## Results for crystals of four elements, maximum zone-centre phonon frequency without LO shift and longitudinal speed of sound

All 11 crystals of four elements in the table were run with PET-OMAD-S in UPET 0.3.1, and the columns give maximum zone-centre phonon frequency without LO shift and longitudinal speed of sound.

```
crystal             max. phonon at Γ, no LO shift (cm⁻¹)  longitudinal speed of sound (km/s)
BeCd2TeSe2 (P3m1)                                 505.99                                 3.8
Al3Ga2BN6 (P3m1)                                 1118.92                                 8.3
Zn2Cd3Se2S3 (Cm)                                  310.84                                 4.2
ZrSi2Ge2C (Cm)                                    816.26                                 5.3
HfTi3Si2Ge2 (Pmm2)                                352.67                                 5.1
Ta2V2CN3 (P-6m2)                                  620.15                                 6.9
TaNbRuW (F-43m)                                   246.00                                 5.1
Ga5SbAsP3 (R3m)                                   359.46                                 4.9
ZrTi2W3N6 (P3m1)                                  914.40                                 7.1
Sc3GaInN5 (Imm2)                                  639.37                                 7.7
GaIn4BSb6 (Cm)                                    476.68                                 3.6
```

Crystals with a higher maximum zone-centre phonon frequency without LO shift mostly have a higher longitudinal speed of sound as well, though not in every case. Compare GaIn4BSb6 with TaNbRuW: GaIn4BSb6 has the higher maximum zone-centre phonon frequency without LO shift, 476.68 cm⁻¹ against 246.00 cm⁻¹, while its longitudinal speed of sound of 3.6 km/s is lower than the 5.1 km/s of TaNbRuW. Averaged over the 4 crystals that contain nitrogen, the longitudinal speed of sound is 7.5 km/s, compared with 4.6 km/s for the rest.